**A table of density and lattice parameter a for crystals of space group Pm-3m**

Calculations with BLYP+D3(BJ) in VASP supply the density and lattice parameter a of 6 crystals of space group Pm-3m, which the following table sets side by side. The mean atomic mass is simple arithmetic on the formula, not an output of the calculations.

| crystal | density (g/cm³) | mean atomic mass (u) | a (Å) |
|---|---|---|---|
| LaRh3C | 10.1 | 91.93 | 4.23 |
| Mn3SnN | 8.6 | 59.51 | 3.86 |
| Ba | 4.0 | 137.33 | 3.85 |
| Mn3SnH | 8.4 | 56.91 | 3.83 |
| Sb | 6.9 | 121.76 | 3.08 |
| As | 6.2 | 74.92 | 2.72 |

Crystals with a higher density mostly have a larger lattice parameter a as well. Compare Sb with Ba. The density is higher for Sb, 6.9 g/cm³ against 4.0 g/cm³, and still the lattice parameter a of Sb is smaller: 3.08 Å against 3.85 Å. The largest lattice parameter a belongs to LaRh3C (4.23 Å) and the smallest to As (2.72 Å).